### Computed mean nearest-neighbour distance, density and minimum direct gap across crystals that contain lead

This table collects 13 crystals that contain lead. Their mean nearest-neighbour distance, density and minimum direct gap were calculated with VASP 6.6.1 at the SCAN level. Keep in mind that the mean atomic mass comes from the chemical formula, not from the calculations.

| crystal | mean nearest-neighbour distance (Å) | mean atomic mass (u) | density (g/cm³) | minimum direct gap (eV) |
|---|---|---|---|---|
| SiGePbO6 (P2) | 1.71 | 45 | 4.242 | 1.97 |
| CsPbI3 (cubic perovskite) | 3.43 | 144 | 4.728 | 1.55 |
| Mg4SiPbO8 (F-43m) | 1.89 | 33 | 5.137 | 2.28 |
| CsPbF3 (cubic perovskite) | 2.59 | 79 | 6.006 | 3.00 |
| PbS2 (I4/mcm) | 2.41 | 90 | 6.395 | 1.00 |
| HfPbS3 (cubic perovskite) | 2.66 | 96 | 6.723 | 1.08 |
| Ag2PbAsI (P3m1) | 2.73 | 125 | 7.507 | 0.88 |
| Pb2TeS (P3m1) | 2.97 | 144 | 7.591 | 1.13 |
| TiPbBi2O6 (Pmm2) | 2.07 | 77 | 7.599 | 1.77 |
| Pb3Te2Se (P-3m1) | 3.17 | 159 | 8.142 | 0.81 |
| Cu2PbO2 (C2/c) | 1.93 | 73 | 8.175 | 0.91 |
| Ag2PbO2 (C2/c) | 2.12 | 91 | 8.701 | 1.70 |
| BaHf2PbO6 (P4/mmm) | 2.23 | 80 | 9.409 | 3.94 |

The mean atomic mass does not follow the density in any obvious pattern within this set. With a density of 7.591 g/cm³ for Pb2TeS and 7.599 g/cm³ for TiPbBi2O6, the two are almost equal in density. Their mean atomic mass values, 144 u and 77 u, are not.

Whether every crystal here can be made is beyond what these calculations show. Some exist only as computed structures.